We look at 20 crystals of two elements. Their band gaps were calculated with r2SCAN0. The code was VASP. The structures used here come from an earlier relaxation with PBE. The mean atomic mass does not depend on the method. It follows from the formula.

```
crystal    structure  band gap (eV)  mean atomic mass (u)
HgS           P6_3mc            1.2                 116.3
Si7Ge3           R3m            1.7                  41.4
Si3As4         P-43m            1.8                  54.8
RuAs2           Pnnm            1.9                  83.6
RuP2            Pnnm            1.9                  54.3
ScN         P6_3/mmc            2.5                  29.5
BP          wurtzite            2.6                  20.9
GaP         wurtzite            3.0                  50.3
CuBr        wurtzite            3.1                  71.7
V2O5            Pbam            3.4                  26.0
SnO2            Pbcn            3.7                  50.2
GaN         wurtzite            3.9                  41.9
GeO2          rutile            4.3                  34.9
FeF2        P4_2/mnm            4.7                  31.3
FeF2          rutile            4.7                  31.3
BeS      zinc blende            5.1                  20.5
TiO2           Fd-3m            5.9                  26.6
SiO2        P4_12_12            8.4                  20.0
SiO2            Pbcn            8.7                  20.0
YF3        ReO3 type           10.4                  36.5
```

The band gap ranges from 1.2 eV for HgS to 10.4 eV for YF3. Mean atomic mass and band gap tend to move in opposite directions. Where the mean atomic mass is higher, the band gap is usually smaller. Compare YF3 with BP. YF3 has the higher mean atomic mass: 36.5 u against 20.9 u. Its band gap is larger, though: 10.4 eV against 2.6 eV. CuBr versus Si7Ge3 is likewise an exception. Mean atomic mass: 71.7 u for CuBr, 41.4 u for Si7Ge3. So CuBr has the higher mean atomic mass. Band gap: 3.1 eV for CuBr, 1.7 eV for Si7Ge3. So its band gap is larger. Consider the 3 crystals that contain fluorine. On average their band gap is 6.6 eV. The remaining crystals average 3.7 eV.